The following entries cover 14 crystals that contain indium. Their bulk modulus and Young's modulus are calculated values, obtained with PET-OMat-S in UPET. The column of mean atomic mass is fixed by the formula of each crystal and is not a computed result.

| crystal | structure | bulk modulus (GPa) | Young's modulus (GPa) | mean atomic mass (u) |
|---|---|---|---|---|
| In2AuSb3 | Cc | 40 | 11.20 | 132 |
| In7Au4Bi | Amm2 | 47 | 37.74 | 150 |
| ZnIn2TeSe3 | Cm | 28 | 40.62 | 94 |
| AlGaInTe3 | C2/m | 34 | 52.46 | 99 |
| Al4In4Sb5As3 | P3m1 | 46 | 58.05 | 88 |
| In6SbP5 | P3m1 | 52 | 67.46 | 80 |
| AlGa2In2As5 | R3m | 55 | 77.56 | 77 |
| In2FeS4 | spinel | 69 | 78.44 | 59 |
| ZnInPt | Imma | 103 | 80.93 | 125 |
| AlGaInAs3 | Pmm2 | 57 | 81.67 | 73 |
| YGaInP3 | C2/m | 74 | 82.81 | 61 |
| LiIn2Rh | Heusler | 86 | 83.38 | 85 |
| Al2InNi | P2/m | 87 | 93.75 | 57 |
| ScGa2InB4N8 | C2 | 225 | 300.93 | 28 |

The Young's modulus ranges from 11.20 GPa for In2AuSb3 to 300.93 GPa for ScGa2InB4N8. As a rule, though not without exceptions, the crystals whose Young's modulus is higher also have the higher bulk modulus. The tendency does not hold for ZnIn2TeSe3 and In2AuSb3. With a Young's modulus of 40.62 GPa, ZnIn2TeSe3 exceeds In2AuSb3 (11.20 GPa), while its bulk modulus of 28 GPa is lower than the 40 GPa of In2AuSb3.